### Crystals of space group P-6m2: formation energy, elastic constant C13, volume per atom and density of states near the Fermi level

In the following table I have gathered the formation energy, elastic constant C13, volume per atom and density of states near the Fermi level of 6 crystals of space group P-6m2, which were obtained from RPBE calculations carried out in SIESTA 5.4.2.

```
crystal    formation energy (eV/atom)  C13 (GPa)  volume per atom (Å³)  DOS within 0.2 eV of the Fermi level (states/eV per atom)
MgSi3                           0.414       69.8                16.891                                                      0.405
MgPb3                          -0.006       26.6                31.578                                                      0.493
MgCd3                          -0.034       33.7                23.140                                                      0.368
NaLiHg                         -0.229       10.2                23.513                                                      0.491
NaAuHg                         -0.326       25.0                22.771                                                      0.329
Ba6NaLiN2                      -0.362        3.1                41.525                                                      0.670
```

The elastic constant C13 ranges from 3.1 GPa for Ba6NaLiN2, which has the lowest elastic constant C13, up to 69.8 GPa for MgSi3, which has the highest elastic constant C13. Crystals with a higher elastic constant C13 tend to have a higher formation energy as well, although this is a general tendency and not a strict rule. Not all crystals fit this pattern, as the case of MgCd3 and MgPb3 shows: the elastic constant C13 of MgCd3 is higher (33.7 GPa against 26.6 GPa), while its formation energy is lower (-0.034 eV/atom against -0.006 eV/atom). A mean elastic constant C13 of 12.8 GPa is found for the 3 crystals that contain sodium, against 43.4 GPa for all the others.